r2SCAN calculations in the unnamed code give the mean nearest-neighbour distance and minimum direct gap of the 15 films with (10-10) faces listed here.

```
crystal           crystal structure    film  mean nearest-neighbour distance (Å)  minimum direct gap (eV)
LaYO3(10-10)                    R32   5.2 Å                                2.199                    2.707
In2S3(10-10)                   R-3c   5.7 Å                                2.426                    2.312
CdTe(10-10)                wurtzite  12.1 Å                                2.788                    1.674
MgZnO2(10-10)                  R-3m   5.2 Å                                1.911                    1.034
AlP(10-10)                 wurtzite   6.7 Å                                2.297                    2.597
InP(10-10)                 wurtzite   3.6 Å                                2.487                    2.098
AlInCu2O4(10-10)              P-3m1  10.6 Å                                1.883                    1.134
CdS(10-10)                 wurtzite  14.6 Å                                2.499                    1.790
ThNa2F6(10-10)                P-62m   5.2 Å                                2.246                    7.164
AcN(10-10)                 wurtzite   7.3 Å                                2.385                    0.760
MgZnSe2(10-10)                 R-3m   7.7 Å                                2.452                    0.810
AlAgO2(10-10)              P6_3/mmc   5.0 Å                                1.898                    2.951
SiO2(10-10)                  P3_121  15.9 Å                                1.588                    3.336
SrNiO3(10-10)                P6_3mc  13.9 Å                                2.006                    1.844
InN(10-10)                 wurtzite  15.5 Å                                2.122                    0.296
```

Across this table, mean nearest-neighbour distance and minimum direct gap are not clearly related. The largest minimum direct gap in the table belongs to ThNa2F6(10-10), 7.164 eV, the smallest to InN(10-10), 0.296 eV.